Calculations with GFN1-xTB in tblite provided the bulk modulus, shear modulus, Poisson's ratio and longitudinal speed of sound of the 10 crystals that contain tin collected in the following table.

| crystal | structure | bulk modulus (GPa) | shear modulus (GPa) | Poisson's ratio | longitudinal speed of sound (km/s) |
|---|---|---|---|---|---|
| Si5GeSn2 | Amm2 | 79 | 30.55 | 0.3279 | 5.59 |
| Ge7Sn | P-43m | 69 | 30.04 | 0.3110 | 4.60 |
| Si6SnC | Pm | 97 | 42.60 | 0.3090 | 7.04 |
| Ge9Sn | Imm2 | 69 | 32.00 | 0.3024 | 4.65 |
| Si4Sn | C2/m | 80 | 37.40 | 0.2985 | 6.33 |
| Si5GeSnC3 | Cm | 112 | 52.14 | 0.2981 | 6.79 |
| Rh7Sn | Fm-3m | 213 | 104.11 | 0.2896 | 5.31 |
| Si7Sn | Amm2 | 80 | 39.51 | 0.2880 | 6.82 |
| Si9Sn | I-4 | 86 | 43.44 | 0.2836 | 7.27 |
| Si5SnC6 | P31m | 193 | 118.08 | 0.2457 | 9.40 |

In general, the Poisson's ratio tends to be lower where the longitudinal speed of sound is higher. A counterexample is provided by Si6SnC and Rh7Sn. With a longitudinal speed of sound of 7.04 km/s, Si6SnC exceeds the 5.31 km/s of Rh7Sn in this respect, yet its Poisson's ratio is higher: 0.3090, as opposed to 0.2896 for Rh7Sn. The 7 crystals that contain silicon have a mean longitudinal speed of sound of 7.03 km/s, while the remaining crystals have a mean of 4.85 km/s. The longitudinal speed of sound ranges from 4.60 km/s for Ge7Sn to 9.40 km/s for Si5SnC6.